**Crystals of space group P-43m: band gaps**

The table lists the band gaps of 16 crystals of space group P-43m, calculated with PBE in PySCF. Structural relaxation had been carried out beforehand with PBEsol. The mean atomic mass is not a calculated result. It follows from the formula.

| crystal | band gap (eV) | mean atomic mass (u) |
|---|---|---|
| Hg4SeS3 | 0.0 | 122.2 |
| VHgPb3P4 | 0.0 | 110.8 |
| Zn4Te3O | 0.0 | 82.5 |
| VCu3Se4 | 0.9 | 69.7 |
| InB3As4 | 0.0 | 55.9 |
| Al3BAs4 | 0.6 | 48.9 |
| Al4As3P | 1.5 | 45.5 |
| AlB3As4 | 0.9 | 44.9 |
| Zr3TiO8 | 3.5 | 37.5 |
| Zr3SiO8 | 4.0 | 35.8 |
| B4As3N | 0.2 | 35.3 |
| B4SbP3 | 1.0 | 32.2 |
| B3SbN4 | 0.0 | 26.3 |
| InB3N4 | 3.5 | 25.4 |
| AlB3N4 | 3.6 | 14.4 |
| NaLi7O4 | 4.5 | 11.3 |

Where the mean atomic mass is higher, the band gap is mostly smaller. The tendency does not hold for Al4As3P and B3SbN4. Although Al4As3P has the higher mean atomic mass of the two (45.5 u, 26.3 u), its band gap of 1.5 eV is larger than the 0.0 eV of B3SbN4. Splitting the table, the 4 crystals that contain oxygen average 3.0 eV in band gap, while the others average 1.0 eV. Zr3SiO8 (35.8 u) and B4As3N (35.3 u) are close in mean atomic mass. Their band gaps, 4.0 eV and 0.2 eV, are not.